### Computed work function and density of states near the Fermi level for films with (100) faces

This memo covers 13 films with (100) faces. Their work function and density of states near the Fermi level come from PBE calculations run in GPAW 26.7.0 with local orbitals and are given in the table that follows.

| crystal | crystal structure | film | work function (eV) | DOS within 0.2 eV of the Fermi level (states/eV per atom) |
|---|---|---|---|---|
| Al2Cd(100) | I4/mmm | 6.1 Å | 4.29 | 0.461 |
| Ag3Sn(100) | Pmmn | 7.3 Å | 4.41 | 0.321 |
| Al2Cu(100) | I4/mcm | 15.2 Å | 4.34 | 0.368 |
| Li3Zn2Be5As5(100) | – | 9 Å, Zn at the surface | 4.35 | 0.157 |
| TiCoSi(100) | Pnma | 12.2 Å | 4.79 | 0.945 |
| RuW2Mo2(100) | – | 13 Å, Ru at the surface | 4.58 | 0.915 |
| AgAu5(100) | C2/m | 21.5 Å | 4.79 | 0.284 |
| TiWO4(100) | I-4m2 | 7.9 Å | 4.08 | 0.142 |
| Ag3Pd(100) | Pnnm | 10.0 Å | 4.52 | 0.342 |
| NbW2Mo2(100) | – | 13 Å, Nb at the surface | 3.64 | 0.774 |
| TiVGe2(100) | Immm | 7.1 Å | 4.07 | 1.054 |
| TaNbP2(100) | Imm2 | 6.6 Å | 4.16 | 0.630 |
| ScCu2IN2(100) | I-4m2 | 8.1 Å | 4.95 | 0.450 |

The largest work function in the table belongs to ScCu2IN2(100), and the smallest work function belongs to NbW2Mo2(100). Knowing the density of states near the Fermi level of a crystal in this set does not tell you much about its work function. For the 3 crystals that contain tungsten, the mean work function comes to 4.10 eV. For all others it comes to 4.47 eV.